# Comparison of crystals of space group P3m1 that contain antimony by calculated volume per atom, density and formation energy

Listed below are the volume per atom, density and formation energy of 17 crystals of space group P3m1 that contain antimony, as calculated with r2SCAN in the unnamed plane-wave code. Unlike the other quantities, the mean atomic mass was not calculated but derived from the formula.

| crystal | mean atomic mass (u) | volume per atom (Å³) | density (g/cm³) | formation energy (eV/atom) |
|---|---|---|---|---|
| Al6Sb2AsP3 | 47.8 | 23.70 | 3.35 | -0.50 |
| Al6SbAs5 | 54.9 | 23.91 | 3.81 | -0.55 |
| BSbP2 | 48.6 | 20.33 | 3.97 | 0.22 |
| Al2SbAs | 62.7 | 26.07 | 3.99 | -0.40 |
| Al6Sb2As3P | 55.1 | 19.54 | 4.68 | -0.18 |
| AlSbAsN | 59.4 | 20.80 | 4.74 | 0.41 |
| Al3Ga3Sb5As | 81.2 | 28.03 | 4.81 | -0.27 |
| GaAlSb2 | 85.1 | 29.15 | 4.85 | -0.24 |
| AlGa5Sb6 | 92.2 | 28.93 | 5.29 | -0.24 |
| AlGa3In2Sb6 | 99.7 | 31.08 | 5.33 | -0.22 |
| AlInSbN | 69.4 | 21.57 | 5.34 | -0.09 |
| Ga3SbAs2 | 80.1 | 24.78 | 5.37 | -0.35 |
| AlIn5Sb6 | 111.0 | 34.19 | 5.39 | -0.24 |
| GaInSbAs | 95.3 | 28.73 | 5.51 | -0.29 |
| Ga2InBSb4 | 94.0 | 27.60 | 5.66 | 0.09 |
| AlB5Sb6 | 67.6 | 19.73 | 5.69 | 0.32 |
| InAu2SnSb | 149.8 | 24.46 | 10.17 | -0.07 |

The highest density in the table is found for InAu2SnSb (10.17 g/cm³), and the lowest density for Al6Sb2AsP3 (3.35 g/cm³). Crystals with a higher mean atomic mass tend to have a higher density as well. Counter to the trend, AlGa3In2Sb6 shows a density of 5.33 g/cm³, which is lower than the 5.69 g/cm³ found for AlB5Sb6, even though AlGa3In2Sb6 has the higher mean atomic mass (99.7 u against 67.6 u). Although the atoms of AlGa3In2Sb6 are heavier, it is less dense than AlB5Sb6. This is explained by the room they take up, with a volume per atom of 31.08 Å³ against 19.73 Å³. GaAlSb2 and AlInSbN likewise run counter to the trend, since for GaAlSb2 a higher mean atomic mass (85.1 u versus 69.4 u) is accompanied by a lower density (4.85 g/cm³ versus 5.34 g/cm³). For GaAlSb2, a higher mean atomic mass is found than for AlInSbN, yet its density is lower. Its atoms take up more room, at 29.15 Å³ against 21.57 Å³, and this accounts for the difference. When the table is divided into the 6 crystals that contain indium and the others, mean densities of 6.23 g/cm³ and 4.60 g/cm³ are found, respectively. Whether all of these crystals can be made is not shown by calculations of this kind, and several exist only on paper.